Calculated mean nearest-neighbour distance and density of crystals of two elements

For 7 crystals of two elements, the mean nearest-neighbour distance and density were calculated with MEAM in LAMMPS. The values are collected in the following table. The column with the mean atomic mass is derived from the formula and not from any calculation.

```
crystal              mean nearest-neighbour distance (Å)  mean atomic mass (u)  density (g/cm³)
Li5Mg (P-62m)                                     3.0253                   9.8             0.80
Si7C (P-4m2)                                      2.2271                  26.1             2.47
TiAl2 (Cmmm)                                      2.8407                  33.9             3.42
TiCo (WC type)                                    2.5279                  53.4             6.74
Fe2Ni (cubic Laves)                               2.4858                  56.8             7.70
TiPd3 (Cu3Au type)                                2.7628                  91.8            10.22
NiPt (P2)                                         2.6036                 126.9            16.08
```

Without exception, the order of the crystals by mean atomic mass matches their order by density. The highest density in the table belongs to NiPt (16.08 g/cm³), the lowest to Li5Mg (0.80 g/cm³).